# Crystals of space group P-6: elastic constant C33, elastic constant C13, longitudinal speed of sound and lattice parameter a

Here are 11 crystals of space group P-6, each with its elastic constant C33, elastic constant C13, longitudinal speed of sound and lattice parameter a. None of these numbers is measured. They come from PET-MAD-S 1.6 calculations that I ran in UPET.

```
crystal	C33 (GPa)	C13 (GPa)	longitudinal speed of sound (km/s)	a (Å)
Ca3Ag3BiP2	107	35.0	4.2	7.26
Ca3Ag3SbP2	112	37.1	4.5	7.20
Pd6SiGe2	157	144.2	4.5	6.59
Pd6Si2Ge	166	150.0	4.7	6.55
ZrWN2	558	171.1	6.7	5.26
TaVC2	565	107.8	6.4	5.16
HfWN2	576	161.7	5.9	5.22
TaNbVN3	582	110.5	7.1	5.13
NbVN2	636	135.8	8.9	5.06
TaNb2V3N6	651	138.2	8.3	5.06
TaMoC2	670	132.5	6.6	5.26
```

Of all the crystals in the table, NbVN2 has the highest longitudinal speed of sound, 8.9 km/s. The lowest longitudinal speed of sound, 4.2 km/s, belongs to Ca3Ag3BiP2. I see a general tendency for the longitudinal speed of sound to be lower when the lattice parameter a is larger. It is a tendency, not a law. ZrWN2 and TaVC2 break the pattern. With 5.26 Å, ZrWN2 has the larger lattice parameter a (against 5.16 Å for TaVC2), while its longitudinal speed of sound of 6.7 km/s is higher than the 6.4 km/s of TaVC2. Averaging the longitudinal speed of sound gives 8.1 km/s for the 3 crystals that contain niobium and 5.4 km/s for all the others.